Maximum shift of a host atom and defect formation energy of point defects in crystals that contain platinum

The table that follows gathers 11 point defects in crystals that contain platinum together with their maximum shift of a host atom and defect formation energy. The values are not measured but calculated, with r2SCAN as implemented in the unnamed code.

| crystal | crystal structure | defect | max. shift of a host atom (Å) | defect formation energy (eV) |
|---|---|---|---|---|
| Pt | fcc | H interstitial, cell of 28 atoms | 0.03 | 0.725 |
| NiPtMo | Imm2 | Pt-on-Ni antisite, cell of 27 atoms | 0.05 | -0.269 |
| Pt4Os | R-3m | Pt vacancy (next to 12 Pt), cell of 34 atoms | 0.06 | 0.909 |
| AuPt7 | Fm-3m | Pt vacancy (next to 12 Pt), cell of 31 atoms | 0.07 | 1.199 |
| Hf2InPt2Sb | I-42d | Li interstitial, cell of 25 atoms | 0.09 | 0.696 |
| La3Pt3Bi4 | I-43d | Pt-on-Bi antisite, cell of 40 atoms | 0.16 | 0.863 |
| PtTeSe | P3m1 | Se vacancy, cell of 26 atoms | 0.22 | 1.665 |
| PdPt3Si4 | Pm | Pt vacancy (site 1 of 3), cell of 31 atoms | 0.24 | 1.895 |
| CuPtAsS2 | Cmc2_1 | S vacancy (next to 1 As, 2 Cu and 1 Pt), cell of 29 atoms | 0.43 | 2.077 |
| SrPtSb | P-6m2 | Sb-on-Pt antisite, +0.75% biaxial strain in the (0001) plane, cell of 24 atoms | 0.73 | 1.531 |
| SrGa2NiPt | P4/nmm | Sr interstitial, cell of 31 atoms | 2.34 | 3.534 |

Looking down the table, I see that the crystals with a higher defect formation energy mostly show a larger maximum shift of a host atom too. I note an exception in the Pt vacancy in Pt4Os and the Li interstitial in Hf2InPt2Sb. Although the Pt vacancy in Pt4Os has a higher defect formation energy (0.909 eV) than the Li interstitial in Hf2InPt2Sb (0.696 eV), its maximum shift of a host atom of 0.06 Å is smaller than the 0.09 Å found for the Li interstitial in Hf2InPt2Sb. I find another exception in the Pt vacancy in AuPt7 and the Pt-on-Bi antisite in La3Pt3Bi4. With a defect formation energy of 1.199 eV, the Pt vacancy in AuPt7 exceeds the Pt-on-Bi antisite in La3Pt3Bi4 (0.863 eV), but the maximum shift of a host atom of the Pt vacancy in AuPt7, 0.07 Å, is smaller than the 0.16 Å found for the Pt-on-Bi antisite in La3Pt3Bi4. The largest maximum shift of a host atom in the table belongs to the Sr interstitial in SrGa2NiPt and the smallest to the H interstitial in Pt. I treat all defects as neutral, and I give their energies for atoms exchanged with the pure elements.